GPAW was used to compute the minimum direct gap, ionisation energy and electron affinity of 18 films that contain aluminium with HSE06@PBE. The table collects the results. The crystal structures were relaxed beforehand with a different method, PBE.

```
crystal	crystal structure	film	minimum direct gap (eV)	ionisation energy (eV)	electron affinity (eV)
YAl3N4(100)	C2/m	9.9 Å	2.40	4.64	2.3
AlGaSbAs(010)	Cm	8.4 Å	1.75	5.22	3.7
Al5Ga5In5As9P6(010)	–	10 Å, P at the surface	1.57	5.48	4.0
AlGa2As2P(010)	Imm2	8.0 Å	2.20	5.56	3.8
Al4GaAs5(100)	Imm2	6.1 Å	1.22	5.70	4.8
Al3Ga2As3P2(100)	Imm2	8.0 Å	1.88	5.77	3.9
Al5As4P(100)	Imm2	8.0 Å	1.95	5.86	3.9
Al2GaInP4(010)	Cm	6.0 Å	1.27	5.95	4.7
AlGa2P3(11-20)	P3m1	7.8 Å	2.34	5.98	3.9
AlIn3P4(010)	Cm	4.1 Å	2.69	5.99	3.4
Al2Ga2AsP3(010)	Cm	7.8 Å	2.57	6.02	3.6
AlIn5N6(10-10)	P31m	10.5 Å	1.34	6.03	4.7
Al2GaP3(010)	Cc	17.5 Å	2.35	6.05	4.2
AlBN2(11-20)	R3m	5.7 Å	4.10	6.22	2.3
Al3AsP2(100)	I-4m2	3.9 Å	3.01	6.27	3.5
AlInO3(010)	Cc	12.3 Å	3.71	7.86	4.2
AlGaO3(10-11)	R-3	8.1 Å	4.39	8.62	4.3
TaAlO4(110)	I4_1md	4.6 Å	5.67	9.29	3.6
```

- In most cases, the crystal with the larger minimum direct gap also has the higher ionisation energy.
- Not every crystal fits. YAl3N4(100) has a larger minimum direct gap than AlIn5N6(10-10), 2.40 eV against 1.34 eV. Yet its ionisation energy is lower, 4.64 eV against 6.03 eV.
- On average, the minimum direct gap is 4.59 eV for the 3 crystals that contain oxygen, and 2.18 eV for the others.